The band gap, ionisation energy and electron affinity given here for 6 films that contain titanium were obtained by calculation, with HISS as the method and the unnamed code as the code. These calculations start from structures relaxed in a preceding step with HSE06.

```
crystal	crystal structure	film	band gap (eV)	ionisation energy (eV)	electron affinity (eV)
TiZnO3(10-11)	R-3	4.2 Å	5.514	7.80	2.3
Ti3Pb2O8(110)	C2/m	10.6 Å	4.354	6.64	2.3
MgTiO3(11-20)	R3c	5.1 Å	5.821	8.35	2.5
Sr2TiO4(100)	I4/mmm	9.7 Å	4.021	5.31	1.3
BaTiS4(001)	C2/c	5.6 Å	3.029	6.06	3.0
TiO2(110)	Pbcn	3.5 Å	5.734	9.44	3.7
```

In general, a larger band gap goes along with a higher ionisation energy in these crystals, with some exceptions. One exception is MgTiO3(11-20) compared with TiO2(110). Although the band gap of MgTiO3(11-20) is larger, at 5.821 eV against 5.734 eV, its ionisation energy of 8.35 eV is lower than the 9.44 eV of TiO2(110). Among all entries, MgTiO3(11-20) shows the largest band gap and BaTiS4(001) the smallest band gap, with values of 5.821 eV and 3.029 eV respectively.